# A table of crystals of four elements and their formation energy and volume per atom

Here are 11 crystals of four elements with their formation energy and volume per atom. None of these numbers were measured. They come from PBE+D3(BJ) calculations run in VASP 6.6.1.

| crystal | structure | formation energy (eV/atom) | volume per atom (Å³) |
|---|---|---|---|
| Ba2ScAuCl8 | P4mm | -1.88 | 27.1 |
| Ti2Sn2Te3S5 | Pm | -0.69 | 23.7 |
| NbWMo2Se8 | P-6m2 | -0.68 | 20.1 |
| TiReTeS3 | P3m1 | -0.64 | 19.7 |
| ScNbP2I2 | P2/m | -0.58 | 24.1 |
| In8Te4Se3S | P3m1 | -0.36 | 31.8 |
| PtIrTe2S2 | Cm | -0.35 | 20.0 |
| Zn2GeSnN4 | Pc | -0.14 | 12.6 |
| Sb5AsTe3Se3 | P3m1 | -0.13 | 28.0 |
| AlGaSbN | R3m | -0.11 | 17.8 |
| ReW2MoTe8 | Pm | -0.10 | 24.6 |

The formation energy and the volume per atom show no clear link in this table. In8Te4Se3S has the largest volume per atom in the table, at 31.8 Å³. Zn2GeSnN4 has the smallest, at 12.6 Å³. These are calculated results. They do not show whether all of the crystals can be made, and some of them exist only on paper.